Point defects in crystals that contain germanium: calculated gap between filled and empty levels and maximum atomic spin moment

This table collects the gap between filled and empty levels and maximum atomic spin moment of 10 point defects in crystals that contain germanium. Each value was calculated in GPAW with HSE06@PBE. Before these calculations, all structures were relaxed with PBEsol.

| crystal | crystal structure | defect | gap between filled and empty levels (eV) | max. spin moment of an atom (μB) |
|---|---|---|---|---|
| SiGeS4 | I-4 | P-doped, cell of 30 atoms | 1.7 | 0.28 |
| Si3GeO8 | C2 | Si vacancy (site 1 of 2), cell of 23 atoms | 2.1 | 0.56 |
| Mg2GeSnN4 | Pc | Sn vacancy, cell of 31 atoms | 1.4 | 0.29 |
| Mg2SiGeO6 | Cm | F interstitial, cell of 31 atoms | 0.6 | 0.19 |
| Li2ZnGeO4 | Pc | 12.5% N | 2.2 | 0.28 |
| GeO2 | P4_2/mnm | N-doped, −2% biaxial strain in the (001) plane, cell of 24 atoms | 2.7 | 0.30 |
| ZrHfGe2O8 | I-4 | Ge vacancy (site 1 of 2), cell of 23 atoms | 2.1 | 0.43 |
| MgGeN2 | P3m1 | Mg vacancy, cell of 35 atoms | 1.2 | 0.20 |
| SiGeO4 | P2_1 | Si vacancy, cell of 23 atoms | 2.4 | 0.59 |
| Si2GeN4 | P2_1/m | Se-doped, cell of 28 atoms | 0.9 | 0.19 |

A mean maximum atomic spin moment of 0.39 μB is found for the 6 crystals that contain oxygen, compared with 0.24 μB for the rest. In general, a larger gap between filled and empty levels goes with a larger maximum atomic spin moment, although the trend is not strict. One counterexample is N-doped GeO2, whose gap between filled and empty levels of 2.7 eV is larger than that of the Si vacancy in Si3GeO8 (2.1 eV). Its maximum atomic spin moment of 0.30 μB is nevertheless smaller than the 0.56 μB found for the Si vacancy in Si3GeO8.